### Films that contain lithium, with calculated band gap, density of states near the Fermi level, mean nearest-neighbour distance and work function

This page collects calculated values of band gap, density of states near the Fermi level, mean nearest-neighbour distance and work function for 7 films that contain lithium. All calculations were carried out in the unnamed code with PBEsol.

| crystal | crystal structure | film | band gap (eV) | DOS within 0.2 eV of the Fermi level (states/eV per atom) | mean nearest-neighbour distance (Å) | work function (eV) |
|---|---|---|---|---|---|---|
| LiC6(10-10) | P6/mmm | 7.5 Å | 0.00 | 0.32 | 1.485 | 5.58 |
| LiOsO3(11-20) | R-3c | 10.2 Å | 0.00 | 0.44 | 1.867 | 5.24 |
| LiTi2O4(010) | Imm2 | 8.0 Å | 0.00 | 0.31 | 1.901 | 3.10 |
| LiTiO2(11-20) | R-3m | 8.6 Å | 0.00 | 0.37 | 1.958 | 2.86 |
| LiNiSO(11-20) | P3m1 | 4.5 Å | 0.00 | 0.67 | 1.960 | 5.09 |
| Li2Mg4CoAu(11-20) | R-3m | 9.0 Å | 0.00 | 0.57 | 2.663 | 3.88 |
| Sr2LiGe3(010) | Pnnm | 5.9 Å | 0.00 | 0.18 | 2.780 | 2.46 |

Among the crystals listed, Sr2LiGe3(010) has the largest mean nearest-neighbour distance, at 2.780 Å, while LiC6(10-10) has the smallest, at 1.485 Å. Crystals with a larger work function tend to have a smaller mean nearest-neighbour distance, although the trend is not without exceptions. The trend does not hold for LiNiSO(11-20) and LiTi2O4(010). Although the work function of LiNiSO(11-20) is larger (5.09 eV compared with 3.10 eV), its mean nearest-neighbour distance of 1.960 Å is larger than the 1.901 Å of LiTi2O4(010).